# Maximum shift of a host atom and outward shift of the neighbours for point defects in crystals that contain beryllium

This page collects calculated maximum shift of a host atom and outward shift of the neighbours for 8 point defects in crystals that contain beryllium. The calculations used PET-OMat-S as implemented in UPET.

| crystal | crystal structure | defect | max. shift of a host atom (Å) | mean outward shift of neighbours (Å) |
|---|---|---|---|---|
| BeCdSn2As4 | I-42m | Sn vacancy, cell of 31 atoms | 0.27 | −0.25 |
| MgBe3O4 | Cm | Mg-on-Be antisite (site 3 of 3), cell of 32 atoms | 0.22 | 0.18 |
| Be3Ni | I4/mmm | Ni vacancy, cell of 35 atoms | 0.15 | 0.00 |
| TiBeNi2 | P4/mmm | Ni-on-Ti antisite, cell of 32 atoms | 0.12 | −0.06 |
| MgBe2As2 | P-3m1 | Be vacancy, cell of 44 atoms | 0.10 | 0.03 |
| BeCdGe2As4 | I-4 | Ge-on-As antisite, cell of 32 atoms | 0.08 | −0.03 |
| BeO | P4_2/mnm | O vacancy, cell of 31 atoms | 0.06 | −0.05 |
| BeSiN2 | Pna2_1 | Be-on-Si antisite, cell of 32 atoms | 0.05 | 0.02 |

The maximum shift of a host atom varies without a clear pattern when the crystals are ordered by outward shift of the neighbours. Averaged over the 3 crystals that contain arsenic, the outward shift of the neighbours is −0.08 Å. For the rest it is 0.02 Å.